The table below holds 14 single layers. Its columns give the electron affinity, mean nearest-neighbour distance and ionisation energy. The values come from calculations with PBEsol in Quantum ESPRESSO 7.5.

| crystal | electron affinity (eV) | mean nearest-neighbour distance (Å) | ionisation energy (eV) |
|---|---|---|---|
| SrBi2Te4 | 4.464 | 3.14 | 5.6 |
| GeP | 4.066 | 2.34 | 5.6 |
| AuBr | 5.582 | 2.76 | 5.9 |
| TaReS4 | 4.367 | 2.39 | 5.7 |
| Bi2Se3 | 5.107 | 2.89 | 6.0 |
| Hf4Se3S5 | 5.109 | 2.56 | 5.9 |
| Pt2SnTe4S2 | 4.264 | 2.54 | 5.3 |
| Pt2SnSe4S2 | 4.271 | 2.45 | 6.0 |
| AlN | 2.443 | 1.80 | 5.4 |
| NaAlI4 | 4.128 | 2.80 | 5.9 |
| ZrHf3S12 | 4.951 | 2.33 | 5.9 |
| Ti2SeS3 | 5.916 | 2.41 | 6.2 |
| GeSn3O4 | 2.783 | 2.11 | 5.5 |
| W2MoTe6 | 3.656 | 2.71 | 4.8 |

The electron affinity and the ionisation energy tend to go together. A larger electron affinity mostly comes with a higher ionisation energy. An exception appears with SrBi2Te4 and NaAlI4. Of the two, SrBi2Te4 has the larger electron affinity: 4.464 eV versus 4.128 eV. Its ionisation energy, however, is lower: 5.6 eV versus 5.9 eV. We see the same break with AuBr and Pt2SnSe4S2. For AuBr, the electron affinity is 5.582 eV. For Pt2SnSe4S2, it is 4.271 eV. So AuBr has the larger electron affinity of the two. Still, its ionisation energy is lower: 5.9 eV for AuBr and 6.0 eV for Pt2SnSe4S2.